Computed formation energy and lattice parameter c for crystals of the NiAs type

For 9 crystals of the NiAs type, the formation energy and lattice parameter c were calculated with SCAN using VASP 6.6.1 and are given below.

```
crystal	formation energy (eV/atom)	c (Å)
NbCu	0.515	4.66
HfN	-1.947	5.39
PtTe	-0.301	5.52
LiI	-1.481	6.98
SbS	0.098	7.97
NbN	-1.342	5.57
PbTe	-0.368	7.90
PdTe	-0.422	5.66
AlN	-1.380	4.83
```

For these crystals, the lattice parameter c and the formation energy appear unrelated. In this set, HfN has the lowest formation energy, -1.947 eV/atom, and NbCu the highest, 0.515 eV/atom.